### Films with (11-20) faces that contain nitrogen compared by ionisation energy, minimum direct gap and electron affinity

For 13 films with (11-20) faces that contain nitrogen, the table gives ionisation energy, minimum direct gap and electron affinity as calculated with HSE06 in VASP. All structures come from an earlier relaxation with PBE, a different method.

```
crystal	crystal structure	film	ionisation energy (eV)	minimum direct gap (eV)	electron affinity (eV)
Ca2HN(11-20)	P-3m1	3.5 Å	1.9	0.769	1.1
Sr4N2ClF(11-20)	–	8 Å, Cl at the surface	2.9	1.473	1.5
SrMg2N2(11-20)	P-3m1	5.5 Å	3.8	0.962	2.9
ScAlN2(11-20)	–	9 Å, Al at the surface	4.4	2.507	2.2
ScInN2(11-20)	R-3m	9.9 Å	4.8	1.302	3.5
ScGaN2(11-20)	P3m1	6.8 Å	5.1	3.028	2.1
InBPN(11-20)	R3m	10.2 Å	5.1	0.973	4.2
Ga2In2AsPN2(11-20)	–	8 Å, P at the surface	5.6	1.209	4.4
Al2PN(11-20)	R3m	6.9 Å	5.8	2.205	3.6
ZnSnN2(11-20)	R3m	6.8 Å	5.9	0.877	5.0
B2PN(11-20)	P3m1	4.3 Å	6.0	1.675	4.9
InAlN2(11-20)	P3m1	6.7 Å	6.1	2.130	4.0
ZnGeN2(11-20)	R3m	8.1 Å	6.2	1.292	4.9
```

A tendency is clear: where the electron affinity is larger, the ionisation energy is mostly higher too. Compare SrMg2N2(11-20) with ScGaN2(11-20): SrMg2N2(11-20) has the larger electron affinity, 2.9 eV against 2.1 eV, and still its ionisation energy (3.8 eV) is lower than that of ScGaN2(11-20) (5.1 eV).

The 4 crystals that contain phosphorus have a mean electron affinity of 4.3 eV, the others one of 3.0 eV. At the top of the range, ZnSnN2(11-20) reaches an electron affinity of 5.0 eV. At the bottom stands Ca2HN(11-20) with 1.1 eV.